This section collects volume per atom and band gap for 7 crystals of space group C2/m that contain gallium. The values are results of PBEsol calculations carried out with SIESTA. The mean atomic mass listed in the table is not a calculated result. It follows directly from the chemical formula.

```
crystal    volume per atom (Å³)  mean atomic mass (u)  band gap (eV)
Sc3Ga2N5                 10.642                 34.43            1.1
LaGaAu2O4                15.547                 83.32            0.9
AlGa                     16.750                 48.35            0.0
Ga6SbPS4                 18.606                 58.28            0.0
Ga6SbPSe4                20.453                 73.91            0.0
Ga6SbPTe4                23.360                 90.12            0.0
GaInSe3                  24.936                 84.29            0.0
```

Of all entries, Sc3Ga2N5 shows the smallest volume per atom, 10.642 Å³, and GaInSe3 the largest, 24.936 Å³. There is a general tendency for the band gap to be smaller in crystals whose volume per atom is larger. The series Ga6SbPS4 18.606 Å³, Ga6SbPSe4 20.453 Å³, Ga6SbPTe4 23.360 Å³ replaces one element by the next one down the same group, and the volume per atom increases with every step.